This table covers 19 crystals of space group Fm-3m. Its columns give the band gap and mean nearest-neighbour distance, computed with rev-vdW-DF2 using CP2K.

| crystal | band gap (eV) | mean nearest-neighbour distance (Å) |
|---|---|---|
| Tl2SiF6 | 4.824 | 2.01 |
| Cs2YCuCl6 | 2.309 | 2.79 |
| K2PtCl6 | 1.523 | 2.59 |
| Sr2TaAlO6 | 3.716 | 2.10 |
| Ba2YNbO6 | 2.907 | 2.23 |
| Y6AlGaC2 | 0.000 | 2.63 |
| Rb2PdF6 | 2.196 | 2.19 |
| Y6GaInC2 | 0.000 | 2.64 |
| Rb2PtCl6 | 1.604 | 2.61 |
| Cs2InAuBr6 | 0.000 | 2.99 |
| Li3As | 1.208 | 2.66 |
| K3Bi | 0.206 | 3.75 |
| Ba2ScNbO6 | 2.603 | 2.21 |
| Y6ZnGaC2 | 0.000 | 2.63 |
| Cs2PtCl6 | 1.750 | 2.64 |
| YAl3 | 0.000 | 2.97 |
| Ba2NbInO6 | 3.496 | 2.22 |
| Cs2InCuCl6 | 0.000 | 2.75 |
| BaSrTi2O6 | 1.724 | 2.15 |

Now compare the band gap with the mean nearest-neighbour distance. Crystals whose band gap is larger mostly have a smaller mean nearest-neighbour distance. This is a tendency, not a strict rule. Cs2YCuCl6 and Y6AlGaC2 break the pattern. The band gap of Cs2YCuCl6 is larger: 2.309 eV against 0.000 eV. But its mean nearest-neighbour distance is larger: 2.79 Å against 2.63 Å.

Here is a series where one element moves down a group: K2PtCl6 2.59 Å, Rb2PtCl6 2.61 Å, Cs2PtCl6 2.64 Å. The mean nearest-neighbour distance goes up every time. In the table, K3Bi has the largest mean nearest-neighbour distance. That value is 3.75 Å. At the other end sits Tl2SiF6, with 2.01 Å.